Calculated outward shift of the neighbours and maximum shift of a host atom of point defects in crystals that contain copper

We ran PET-OMat-S calculations in UPET 0.3.1 for 11 point defects in crystals that contain copper. The table shows the resulting outward shift of the neighbours and maximum shift of a host atom.

| crystal | crystal structure | defect | mean outward shift of neighbours (Å) | max. shift of a host atom (Å) |
|---|---|---|---|---|
| AlCu3 | P4/mmm | Cu-on-Al antisite, cell of 32 atoms | −0.01 | 0.009 |
| Cu | fcc | Cu vacancy, cell of 26 atoms | −0.03 | 0.025 |
| CuPt | R-3m | Pt-on-Cu antisite, cell of 32 atoms | 0.02 | 0.054 |
| In3Cu8Ag | R3m | Cu vacancy (site 2 of 4), cell of 35 atoms | −0.03 | 0.057 |
| CuAuSn2 | P-6m2 | Au vacancy, cell of 31 atoms | −0.09 | 0.096 |
| LiCu3 | I4/mmm | Cu vacancy (site 2 of 2), cell of 31 atoms | −0.02 | 0.123 |
| CoCu5 | R-3m | Co vacancy, cell of 23 atoms | −0.15 | 0.257 |
| Al8Cu2PtRu | C222 | Al vacancy (next to 11 Al, 2 Cu and 2 Pt), cell of 35 atoms | −0.02 | 0.271 |
| K2CuAs | Cmcm | As-on-Cu antisite, cell of 32 atoms | −0.03 | 0.344 |
| SrCu2Sb2 | P4/nmm | Sb vacancy (5-fold site), cell of 29 atoms | −0.37 | 0.472 |
| MgCuP | Pnma | P-on-Cu antisite, cell of 24 atoms | 0.15 | 0.499 |

We see no clear link between the outward shift of the neighbours and the maximum shift of a host atom here. In maximum shift of a host atom, the Cu-on-Al antisite in AlCu3 sits at the bottom with 0.009 Å. The P-on-Cu antisite in MgCuP sits at the top with 0.499 Å.